**Electron affinity, minimum direct gap and ionisation energy of films that contain oxygen**

The table lists 13 films that contain oxygen with their electron affinity, minimum direct gap and ionisation energy. We calculate all values with PW91 in SIESTA 5.4.2. PBEsol provides the relaxed structures. The calculations here start from them.

| crystal | crystal structure | film | electron affinity (eV) | minimum direct gap (eV) | ionisation energy (eV) |
|---|---|---|---|---|---|
| V2Zn2O7(110) | C2/m | 5.0 Å | 4.93 | 2.47 | 7.353 |
| NaClO4(001) | Cmcm | 10.7 Å | 1.64 | 6.12 | 7.340 |
| HfSnO4(100) | Cmmm | 10.2 Å | 6.18 | 1.12 | 7.278 |
| YNbO4(001) | P2/c | 5.3 Å | 3.04 | 4.08 | 7.124 |
| In2O3(100) | C2/m | 11.6 Å | 5.64 | 0.77 | 6.402 |
| Si4PN3O2(110) | – | 9 Å, P at the surface | 3.84 | 1.92 | 5.703 |
| HfO2(100) | – | 7 Å, O at the surface | 1.97 | 3.80 | 5.701 |
| Si4AsN3O2(110) | – | 9 Å, As at the surface | 4.58 | 1.50 | 5.452 |
| Sc2O3(11-20) | R3m | 8.5 Å | 1.07 | 4.07 | 5.101 |
| HfSO(001) | P2_13 | 11.3 Å | 2.97 | 2.21 | 5.066 |
| AlInSi2O7(001) | – | 9 Å, In at the surface | 2.79 | 2.19 | 4.982 |
| RhAgO2(10-10) | P6_3/mmc | 5.3 Å | 4.49 | 0.33 | 4.747 |
| LaYO3(11-20) | P3m1 | 7.6 Å | 0.67 | 3.60 | 4.017 |

- The minimum direct gap of NaClO4(001) is 6.12 eV. This is the largest value here. The smallest value belongs to RhAgO2(10-10), at 0.33 eV.
- Crystals with a larger minimum direct gap mostly have a smaller electron affinity.
- An exception is V2Zn2O7(110) against Si4PN3O2(110): V2Zn2O7(110) has the larger minimum direct gap of the two (2.47 eV against 1.92 eV), yet its electron affinity of 4.93 eV is larger than that of Si4PN3O2(110) (3.84 eV).